A table of degree of spin polarisation near the Fermi level, mean nearest-neighbour distance and Fermi velocity for crystals that contain cobalt

What follows is a table of 15 crystals that contain cobalt together with their degree of spin polarisation near the Fermi level, mean nearest-neighbour distance and Fermi velocity. The values are not measured but calculated, using r2SCAN as implemented in VASP 6.6.1. The mean atomic mass is listed alongside the calculated values, although it follows simply from the composition given by the formula.

```json
[
  {"crystal": "CoCuPt (I4mm)", "degree of spin polarisation (%)": 43.6, "mean nearest-neighbour distance (Å)": 2.5576, "mean atomic mass (u)": 105.9, "mean Fermi velocity (×10⁵ m/s)": 4.584},
  {"crystal": "MnAlCo2 (Heusler)", "degree of spin polarisation (%)": 30.8, "mean nearest-neighbour distance (Å)": 2.4515, "mean atomic mass (u)": 49.9, "mean Fermi velocity (×10⁵ m/s)": 1.841},
  {"crystal": "AlCoCu (half-Heusler)", "degree of spin polarisation (%)": 67.0, "mean nearest-neighbour distance (Å)": 2.3993, "mean atomic mass (u)": 49.8, "mean Fermi velocity (×10⁵ m/s)": 2.632},
  {"crystal": "Co2CuAg (P-6m2)", "degree of spin polarisation (%)": 44.8, "mean nearest-neighbour distance (Å)": 2.5637, "mean atomic mass (u)": 72.3, "mean Fermi velocity (×10⁵ m/s)": 5.477},
  {"crystal": "CrCo2Ge (Heusler)", "degree of spin polarisation (%)": 94.4, "mean nearest-neighbour distance (Å)": 2.4629, "mean atomic mass (u)": 60.6, "mean Fermi velocity (×10⁵ m/s)": 2.784},
  {"crystal": "Co3Mo (P-6m2)", "degree of spin polarisation (%)": 46.7, "mean nearest-neighbour distance (Å)": 2.4811, "mean atomic mass (u)": 68.2, "mean Fermi velocity (×10⁵ m/s)": 3.238},
  {"crystal": "HfCoSi (half-Heusler)", "degree of spin polarisation (%)": 72.1, "mean nearest-neighbour distance (Å)": 2.4882, "mean atomic mass (u)": 88.5, "mean Fermi velocity (×10⁵ m/s)": 2.340},
  {"crystal": "CoAg (NiAs type)", "degree of spin polarisation (%)": 44.8, "mean nearest-neighbour distance (Å)": 2.6896, "mean atomic mass (u)": 83.4, "mean Fermi velocity (×10⁵ m/s)": 5.843},
  {"crystal": "TaCo (WC type)", "degree of spin polarisation (%)": 26.2, "mean nearest-neighbour distance (Å)": 2.6484, "mean atomic mass (u)": 119.9, "mean Fermi velocity (×10⁵ m/s)": 3.255},
  {"crystal": "CoNi2 (fluorite)", "degree of spin polarisation (%)": 85.0, "mean nearest-neighbour distance (Å)": 2.3108, "mean atomic mass (u)": 58.8, "mean Fermi velocity (×10⁵ m/s)": 1.585},
  {"crystal": "Co2RhW (P4/mmm)", "degree of spin polarisation (%)": 0.7, "mean nearest-neighbour distance (Å)": 2.5898, "mean atomic mass (u)": 101.2, "mean Fermi velocity (×10⁵ m/s)": 3.260},
  {"crystal": "Co2Rh (CdI2 type)", "degree of spin polarisation (%)": 69.2, "mean nearest-neighbour distance (Å)": 2.5083, "mean atomic mass (u)": 73.6, "mean Fermi velocity (×10⁵ m/s)": 3.656},
  {"crystal": "Co2ReGe (Heusler)", "degree of spin polarisation (%)": 73.7, "mean nearest-neighbour distance (Å)": 2.5435, "mean atomic mass (u)": 94.2, "mean Fermi velocity (×10⁵ m/s)": 5.151},
  {"crystal": "TiCo2Ge (Heusler)", "degree of spin polarisation (%)": 99.9, "mean nearest-neighbour distance (Å)": 2.5139, "mean atomic mass (u)": 59.6, "mean Fermi velocity (×10⁵ m/s)": 4.274},
  {"crystal": "NbCo2Pt (Heusler)", "degree of spin polarisation (%)": 16.3, "mean nearest-neighbour distance (Å)": 2.6240, "mean atomic mass (u)": 101.5, "mean Fermi velocity (×10⁵ m/s)": 3.616}
]
```

Among these crystals the Fermi velocity is highest for CoAg, at 5.843 ×10⁵ m/s, and lowest for CoNi2, at 1.585 ×10⁵ m/s. The mean nearest-neighbour distance and the Fermi velocity tend to go together: where the mean nearest-neighbour distance is larger, the Fermi velocity is mostly higher as well. Compare TaCo and Co2ReGe. Although the mean nearest-neighbour distance of TaCo is larger (2.6484 Å against 2.5435 Å), its Fermi velocity (3.255 ×10⁵ m/s) is lower than the 5.151 ×10⁵ m/s of Co2ReGe.